## Table: lattice parameter a, minimum direct gap and density for crystals of space group I2_12_12_1 that contain germanium

Below are calculated lattice parameter a, minimum direct gap and density for 6 crystals of space group I2_12_12_1 that contain germanium. The method throughout is PBEsol, and the code is VASP. The mean atomic mass column is taken from the formula, not from any of the runs.

```
crystal    a (Å)  mean atomic mass (u)  minimum direct gap (eV)  density (g/cm³)
GeSeS     5.5857                    61                      1.8            4.044
SiGePbN4  6.9025                    52                      0.6            6.995
SiGeSnN4  6.7999                    39                      1.7            5.547
SiGe      5.5432                    50                      0.6            3.928
ZrSiGeN4  5.9733                    35                      2.9            5.313
HfSiGeN4  6.0014                    48                      2.9            7.235
```

Of all the entries, SiGePbN4 has the largest lattice parameter a, at 6.9025 Å, and SiGe has the smallest, at 5.5432 Å. The density and the lattice parameter a mostly rise together here, with a few crystals out of step. An exception to watch for is HfSiGeN4. Its density of 7.235 g/cm³ is above the 6.995 g/cm³ of SiGePbN4, and still its lattice parameter a (6.0014 Å) is smaller than that of SiGePbN4 (6.9025 Å).